The following table holds calculated values. It gives the density and shear modulus for 8 crystals that contain hafnium. The calculations used SevenNet-l3i5 in SevenNet. The mean atomic mass is fixed by the composition. It was not calculated.

```
crystal             mean atomic mass (u)  density (g/cm³)  shear modulus (GPa)
Zr2Hf3C5 (Immm)                     77.8            10.07               162.57
Zr3HfC4 (Pm-3m)                     62.5             7.97               155.49
HfTi2N3 (P-3m1)                     52.7             8.46               130.98
HfTiPb2O6 (P4/mmm)                  73.7             9.11                83.64
HfCoPt6 (P4/mmm)                   176.0            18.69                77.94
HfTiPb2O6 (Fm-3m)                   73.7             9.14                58.46
ZrHfN (Cmmm)                        94.6             9.84                56.15
ZrHfTiGeO8 (P2)                     43.2             5.57                44.54
```

In this table, the density and the shear modulus show no clear relation. The mean shear modulus is 62.21 GPa for the 3 crystals that contain oxygen. It is 116.63 GPa for all other crystals. Among these crystals, the shear modulus is highest for Zr2Hf3C5 (162.57 GPa). It is lowest for ZrHfTiGeO8 (44.54 GPa).